# Band gaps for a set of crystals that contain silicon

The table lists the band gaps of 11 crystals that contain silicon, calculated with HSE06@PBE in GPAW. The crystal structures had been relaxed with PBEsol beforehand. Unlike the other columns, the mean atomic mass is fixed by the chemical formula.

| crystal | mean atomic mass (u) | band gap (eV) |
|---|---|---|
| ZrSiO4 (F-43m) | 30.55 | 6.5 |
| ZrSiO4 (I4_1/a) | 30.55 | 6.5 |
| HfCdSi2O7 (C2) | 41.73 | 5.5 |
| Si3GeO8 (Cmmm) | 23.74 | 5.9 |
| HfZn4SiO8 (I-4) | 42.58 | 4.3 |
| Si4C (C2) | 24.87 | 1.0 |
| SiGe (R3) | 50.36 | 0.9 |
| SiGe5 (Imm2) | 65.21 | 0.9 |
| SiC2O6 (C2) | 16.46 | 9.3 |
| LaYSi2O7 (C2) | 36.00 | 6.7 |
| SiGe5 (I-4m2) | 65.21 | 0.9 |

The band gap tends to fall as the mean atomic mass rises. An exception: LaYSi2O7, with a higher mean atomic mass than Si3GeO8 (36.00 u against 23.74 u), has a band gap of 6.7 eV, which is larger than the 5.9 eV of Si3GeO8. For the 7 crystals that contain oxygen, the band gap averages 6.4 eV, compared with 0.9 eV for all others.